# Band gaps in crystals that contain selenium from calculations

For 10 crystals that contain selenium, the band gaps were calculated with PBE0. The calculations were done in VASP. The table shows the results. The atomic positions and cells were relaxed with PBE beforehand. The mean atomic mass depends only on the chemical formula. It is therefore not a calculated property.

| crystal | mean atomic mass (u) | band gap (eV) |
|---|---|---|
| NaLiSeS (P3m1) | 35.2 | 2.359 |
| MgSe (zinc blende) | 51.6 | 4.202 |
| MgZn3Se2S2 (P3m1) | 55.3 | 3.338 |
| MgCd3Se2S2 (P3m1) | 72.9 | 2.566 |
| SiSnSe4 (P2) | 77.1 | 2.540 |
| Zn3Hg2Se2S3 (R3m) | 85.1 | 1.516 |
| CdSe (wurtzite) | 95.7 | 2.091 |
| NaBiSe2 (Fd-3m) | 97.5 | 2.669 |
| ZnHgSe2 (R3m) | 106.0 | 1.282 |
| MgHg3Se2S2 (P3m1) | 106.0 | 1.218 |

Among these crystals, the band gap is largest for MgSe, with 4.202 eV. It is smallest for MgHg3Se2S2, with 1.218 eV. The columns for mean atomic mass and band gap show a trend. The band gap mostly decreases as the mean atomic mass increases. The trend does not hold for NaBiSe2 and NaLiSeS. NaBiSe2 has a mean atomic mass of 97.5 u, while NaLiSeS has 35.2 u. However, NaBiSe2 has a band gap of 2.669 eV, which is larger than the 2.359 eV of NaLiSeS. The mean band gap differs between two groups. It is 1.339 eV for the 3 crystals that contain mercury. It is 2.824 eV for the others.